**Calculated elastic constant C11, effective electron mass, bulk modulus and shear modulus of crystals that contain oxygen**

Here you will find 6 crystals that contain oxygen, each with its elastic constant C11, effective electron mass, bulk modulus and shear modulus. None of these values are measured. They come from PW91 calculations run in SIESTA.

| crystal | structure | C11 (GPa) | electron mass (mₑ) | bulk modulus (GPa) | shear modulus (GPa) |
|---|---|---|---|---|---|
| MgO | rock salt | 262.88 | 0.330 | 139.1 | 119.44 |
| MgZnIn4O8 | F-43m | 190.85 | 0.192 | 135.1 | 56.14 |
| ZnO | wurtzite | 187.24 | 0.157 | 144.0 | 46.93 |
| ScInO3 | R3c | 275.09 | 0.392 | 159.9 | 67.41 |
| SrTi2PbO6 | Fm-3m | 319.11 | 0.616 | 183.9 | 107.87 |
| BaTiO3 | cubic perovskite | 290.59 | 0.585 | 166.2 | 111.95 |

SrTi2PbO6 has the largest effective electron mass in the table, at 0.616 mₑ. The smallest effective electron mass belongs to ZnO, at 0.157 mₑ. Every crystal keeps its place whether you sort the table by elastic constant C11 or by effective electron mass.